### Crystals of two elements and their calculated band gaps

For 7 crystals of two elements, the band gaps given below were calculated at the vdW-DF-cx level using SIESTA 5.4.2. The structures used here are those obtained from an earlier relaxation with LDA. The mean atomic mass is not a calculated result but follows directly from the chemical formula.

```
crystal  structure  band gap (eV)  mean atomic mass (u)
Si3N4         P31c          4.607                  20.0
Rb2Te     P6_3/mmc          1.723                  99.5
Si3Ge5         R3m          0.309                  55.9
MoSn2       P6_222          0.190                 111.1
SrSi2     I4_1/amd          0.000                  47.9
MgB2        P6/mmm          0.000                  15.3
InNi        P6/mmm          0.000                  86.8
```

No clear relation between mean atomic mass and band gap is evident in this table.